The following table holds results for 11 films that contain antimony, namely their mean nearest-neighbour distance and ionisation energy. These were computed with LDA in VASP.

```
crystal,crystal structure,film,mean nearest-neighbour distance (Å),ionisation energy (eV)
SrLiSb(010),Pnma,4.7 Å,2.861,3.5
Ge2Sb2Se5(010),Cm,5.6 Å,2.538,4.7
SbAs(11-20),R3m,6.1 Å,2.586,4.9
In5SbAs2P2(100),I-4m2,8.6 Å,2.569,4.9
Ga2InSbAs2(11-20),P3m1,8.4 Å,2.484,4.9
InSb(110),zinc blende,4.6 Å,2.758,5.0
Sb4Te3S3(010),C2/m,4.1 Å,2.541,5.1
IrSbS(110),Pmn2_1,12.1 Å,2.397,5.1
Si6SbN5O3(110),–,"14 Å, Sb at the surface",1.716,5.2
Ga3SbP2(11-20),P3m1,4.0 Å,2.326,5.5
Al3GaSbAs3(010),Cm,4.1 Å,2.412,5.6
```

Across most of the table, the crystals with a higher ionisation energy are the ones with a smaller mean nearest-neighbour distance. This does not hold for InSb(110) and Ge2Sb2Se5(010). Although InSb(110) has the higher ionisation energy of the two (5.0 eV against 4.7 eV), its mean nearest-neighbour distance is larger, at 2.758 Å against 2.538 Å. Another case that does not follow the tendency is Sb4Te3S3(010) compared with Ga2InSbAs2(11-20). With 5.1 eV, Sb4Te3S3(010) has the higher ionisation energy of the two, against 4.9 eV for Ga2InSbAs2(11-20), but its mean nearest-neighbour distance of 2.541 Å is larger than the 2.484 Å found for Ga2InSbAs2(11-20).